**Table of crystals that contain silicon: bulk modulus and transverse speed of sound**

Calculated bulk modulus and transverse speed of sound are given for 20 crystals that contain silicon. The calculations were done with PET-OMat-S in UPET. The column of mean atomic mass comes from the formula, not from the calculations.

| crystal | bulk modulus (GPa) | mean atomic mass (u) | transverse speed of sound (km/s) |
|---|---|---|---|
| NbPdW2Si5 (Cm) | 184.3 | 78.60 | 2.9 |
| Ca3Si5Ge (R3) | 57.6 | 37.03 | 3.6 |
| CoPtSi2 (Pmc2_1) | 182.5 | 77.55 | 2.9 |
| SiSn6Pb5 (P1) | 30.8 | 148.03 | 1.4 |
| SiC5N8 (R-3m) | 249.8 | 14.30 | 6.7 |
| Ti4NiPt3Si4 (P-43m) | 159.6 | 78.98 | 3.1 |
| ZrTiPt2Si2 (Pmn2_1) | 184.0 | 97.57 | 3.0 |
| CoW2Si (F-43m) | 242.9 | 113.67 | 2.0 |
| Ni2PdRuSi8 (P4/mmm) | 147.5 | 45.80 | 2.4 |
| Si13Ge (R3m) | 84.7 | 31.27 | 4.8 |
| BaYSiH (P-6m2) | 41.9 | 63.83 | 2.1 |
| VPt2Si3 (Pmc2_1) | 168.6 | 87.56 | 2.8 |
| YIr2ReSi2 (Cmmm) | 202.3 | 119.29 | 2.8 |
| Si3Ge2SnN8 (C2) | 200.4 | 32.88 | 4.7 |
| Si6SnC (R3m) | 90.3 | 37.40 | 4.0 |
| Ni4PdSi10 (Immm) | 144.0 | 41.47 | 2.6 |
| TiVSi2 (Immm) | 149.1 | 38.74 | 2.9 |
| TiCoPt3Si10 (R3m) | 131.1 | 64.86 | 2.4 |
| TaNiIr2Si4 (Pm) | 164.8 | 92.05 | 1.5 |
| Co2PdIrSi4 (Pm) | 176.5 | 66.11 | 3.1 |

When the crystals are compared, a higher transverse speed of sound is usually matched by a lower mean atomic mass. One exception is ZrTiPt2Si2 compared with BaYSiH: ZrTiPt2Si2 has the higher transverse speed of sound of the two (3.0 km/s against 2.1 km/s), yet its mean atomic mass is higher (97.57 u against 63.83 u). Averaged over the 3 crystals that contain germanium, the transverse speed of sound is 4.4 km/s. Averaged over the others, it is 2.9 km/s.